Net spin moments per atom in crystals that contain oxygen

With PBE in CP2K, we calculate the net spin moments per atom of 15 crystals that contain oxygen and list them below. The mean atomic mass does not come from the calculations. It follows from the formula.

```
crystal     structure  net moment per atom (μB)  mean atomic mass (u)
VPO4             Cmcm                       0.3                  24.3
Al2CuO4        spinel                       0.1                  25.9
Li2Mn3NiO8       R-3m                       0.8                  26.1
MnO2         P4_2/mnm                       1.0                  29.0
Mn2O3            Ia-3                       1.6                  31.6
FeAsO4           Cmcm                       0.8                  32.5
CaFeSO         Cmc2_1                       0.0                  36.0
Sr3V2O7        I4/mmm                       0.1                  39.7
MgMnSeO            Cm                       0.0                  43.6
CdCo2O3         I-4m2                       1.0                  46.4
ScTa2FeO8        Imm2                       0.4                  49.2
Fe2PbO4          Ama2                       1.4                  54.7
Ba2ZrRuO6        C2/m                       0.2                  56.3
Ta2IrRuO8        Cmmm                       0.1                  65.3
MnZnTeO          P3m1                       1.3                  66.0
```

In this table, the net spin moment per atom and the mean atomic mass show no clear relation. Splitting the table, we find a mean net spin moment per atom of 0.9 μB among the 5 crystals that contain manganese and 0.4 μB among the remaining ones.